The following table gives the density and volume per atom for 8 crystals of space group R-3. These values come from PET-OMat-S calculations carried out in UPET. Mean atomic masses are obtained from the formula and are not results of the calculations.

```
crystal,mean atomic mass (u),density (g/cm³),volume per atom (Å³)
TiVO3,29.36,4.42,11.019
TaNb6N7,59.75,8.97,11.058
Na2WSnO6,44.45,6.05,12.196
Sr6Li2SbAsO12,42.19,5.00,14.005
ZnWF6,45.40,5.07,14.867
FeCo3Se8,72.03,7.23,16.551
Ta3Nb3Sb2,133.14,11.77,18.778
Ga2S3,47.13,4.02,19.456
```

Of the crystals in the table, Ta3Nb3Sb2 has the highest density (11.77 g/cm³) and Ga2S3 the lowest density (4.02 g/cm³). The density mostly increases together with the mean atomic mass. Ga2S3 departs from this trend. Its mean atomic mass is higher than that of Na2WSnO6 (47.13 u against 44.45 u), yet its density is lower (4.02 g/cm³ against 6.05 g/cm³). Ga2S3 is less dense than Na2WSnO6 although its atoms are heavier, because they take up more room (19.456 Å³ per atom against 12.196 Å³). The 3 crystals that contain oxygen have a mean density of 5.16 g/cm³, compared with 7.41 g/cm³ for the others.